This section turns to 8 crystals of space group I4/mmm, whose Young's modulus and elastic constant C13 were computed with GFN1-xTB as implemented in tblite 0.8.0 and are listed in the table that follows.

```
crystal,Young's modulus (GPa),C13 (GPa)
C,999.0,168.88
TaW6,380.6,225.00
Nb7V,112.1,102.22
TaNb6,111.9,86.56
CdPb4Se5,79.9,26.07
ZnPb4Se5,78.9,27.07
Cu3AuCl4,42.8,58.32
Cu5Cl4F,22.3,53.50
```

The highest Young's modulus in the table is found for C, namely 999.0 GPa, and the lowest for Cu5Cl4F, namely 22.3 GPa. The elastic constant C13 and the Young's modulus broadly move together in this set, so that crystals with a higher elastic constant C13 mostly show a higher Young's modulus as well. The comparison between Cu3AuCl4 and CdPb4Se5 does not fit this picture. The elastic constant C13 of Cu3AuCl4 is 58.32 GPa, higher than the 26.07 GPa of CdPb4Se5, but the Young's modulus of Cu3AuCl4 is lower, at 42.8 GPa compared with 79.9 GPa.